**Distance to the site's neighbours and change in volume per atom of point defects in crystals that contain manganese**

All distance to the site's neighbours and change in volume per atom values in the following table come from SevenNet-0 calculations in SevenNet. The table covers 9 point defects in crystals that contain manganese.

```
crystal,crystal structure,defect,mean distance to neighbours (Å),change in volume (%)
MgMnO2,C2/m,"Fe-doped, cell of 32 atoms",2.213,-0.761
Mn2AlAs,P2_1,12.5% Si,2.679,-0.687
MnPt,P4/mmm,"Zn-doped, cell of 32 atoms",2.793,-0.294
MnRhAs,P-62m,11.1% Cu,2.528,0.275
Mn3Co3Si2,R-3m,16.7% Cu,2.437,0.310
MnZn5O6,P3m1,6.67% Ga,1.910,0.774
TiMnP2,P-3m1,12.5% Se,2.527,1.681
MnAlGe,P4/nmm,"Sb-doped, cell of 24 atoms",2.750,1.689
Mn2Fe3Ni7,Fmmm,14.3% Ag,2.635,5.987
```

I find no clear connection between change in volume per atom and distance to the site's neighbours among these crystals. The distance to the site's neighbours ranges from 1.910 Å for MnZn5O6 with 6.67% Ga up to 2.793 Å for Zn-doped MnPt.